### Minimum direct gap, ionisation energy and electron affinity of films with (110) faces

This table covers 8 films with (110) faces and gives minimum direct gap, ionisation energy and electron affinity for each. The values come from HSE06@PBE calculations run in GPAW. Before these calculations, each structure was relaxed with r2SCAN.

```
crystal       crystal structure              film  minimum direct gap (eV)  ionisation energy (eV)  electron affinity (eV)
SiO2(110)                C222_1             4.4 Å                      7.5                    9.73                    2.27
NaNO2(110)                 Imm2             9.1 Å                      4.5                    7.00                    2.52
AlN(110)            zinc blende             4.7 Å                      3.5                    6.05                    3.19
AgInTe2(110)              I-42d             6.8 Å                      1.9                    5.73                    4.10
BAs(110)            zinc blende            15.2 Å                      2.3                    5.44                    4.38
SiGe(110)           zinc blende   7.9 Å, H-capped                      1.8                    4.89                    3.04
Cs2Te3(110)              Cmc2_1            20.6 Å                      1.3                    4.43                    3.11
C(110)                  diamond  13.8 Å, H-capped                      2.7                    3.53                    0.81
```

Ionisation energy and minimum direct gap go together, as a rule. A higher ionisation energy mostly comes with a larger minimum direct gap. AgInTe2(110) breaks the tendency. With 5.73 eV, its ionisation energy is higher than the 3.53 eV of C(110). Its minimum direct gap of 1.9 eV is smaller than the 2.7 eV of C(110).